## A table of band gap and effective electron mass for crystals that contain silicon

In the following table, 10 crystals that contain silicon are compared by their band gap and effective electron mass, each value calculated with r2SCAN in VASP.

```
crystal,band gap (eV),electron mass (mₑ)
Lu2Si2O7 (Fd-3m),5.692,1.220
La2MgSiO6 (R-3),4.473,0.862
SiGe2SnO8 (C2),3.596,0.525
TiSi2GeO8 (Immm),2.143,1.153
Si3Sn3N8 (R3),1.930,0.247
Au2SiPbS4 (I222),1.580,0.534
Zn2Cu4SiGeS8 (C2),1.264,0.261
Li2HgSiTe4 (I-42m),1.155,0.150
SiSn5N8 (Pm),0.941,0.174
SiGe2 (Imma),0.617,0.226
```

The effective electron mass spans from 0.150 mₑ for Li2HgSiTe4 up to 1.220 mₑ for Lu2Si2O7. A tendency can be seen for the effective electron mass to be larger in crystals whose band gap is larger. Li2HgSiTe4 and SiGe2 run against this tendency: the band gap of Li2HgSiTe4 is larger (1.155 eV against 0.617 eV), yet its effective electron mass is smaller (0.150 mₑ against 0.226 mₑ).

These calculations leave open whether each crystal can be made. Several may exist only on paper.